**Gallium vacancies: outward shift of the neighbours and maximum gap near the Fermi level**

The table lists outward shift of the neighbours and maximum gap near the Fermi level for 16 gallium vacancies, calculated at the r2SCAN level with VASP 6.6.1.

| crystal | crystal structure | defect | mean outward shift of neighbours (Å) | max. gap near the Fermi level (eV) |
|---|---|---|---|---|
| Al3Ga5N8 | P3m1 | Ga vacancy (site 5 of 5), cell of 47 atoms | 0.188 | 1.498 |
| Ga2Te5 | I4/m | Ga vacancy, cell of 27 atoms | 0.071 | 1.180 |
| GaP | R-3m | Ga vacancy, cell of 27 atoms | 0.010 | 0.469 |
| GaAs | R-3m | Ga vacancy, cell of 27 atoms | -0.029 | 0.260 |
| Ga3InAsP3 | Cm | Ga vacancy (site 3 of 3), cell of 31 atoms | -0.123 | 1.490 |
| AlGa4As5 | R3m | Ga vacancy (site 4 of 4), cell of 39 atoms | -0.134 | 0.837 |
| Ga3SbAs2 | Cm | Ga vacancy (site 1 of 6), cell of 35 atoms | -0.153 | 0.492 |
| SrGa2Se4 | Cccm | Ga vacancy, cell of 27 atoms | -0.170 | 1.544 |
| GaInAsP | Pm | Ga vacancy (site 2 of 3), cell of 23 atoms | -0.202 | 0.568 |
| Ga5As4P | R3m | Ga vacancy (site 2 of 5), cell of 29 atoms | -0.231 | 0.780 |
| Ga8Sb2As3P3 | Pm | Ga vacancy (site 6 of 8), cell of 31 atoms | -0.240 | 0.232 |
| Al2GaSb3 | P3m1 | Ga vacancy (site 2 of 2), cell of 35 atoms | -0.264 | 0.329 |
| Ga3Sb2As | I-4m2 | Ga vacancy (next to 4 Sb), cell of 29 atoms | -0.349 | 0.272 |
| GaInSeS | – | Ga vacancy, sheet, cell of 35 atoms | -0.571 | 1.635 |
| GaInAs2 | R3m | Ga vacancy, cell of 27 atoms | -0.587 | 0.283 |
| GaSe | – | Ga vacancy, sheet, cell of 35 atoms | -0.603 | 1.135 |

The outward shift of the neighbours is largest for the Ga vacancy in Al3Ga5N8, at 0.188 Å, and smallest for the Ga vacancy in GaSe, at -0.603 Å. Outward shift of the neighbours and maximum gap near the Fermi level show no clear relation in this table.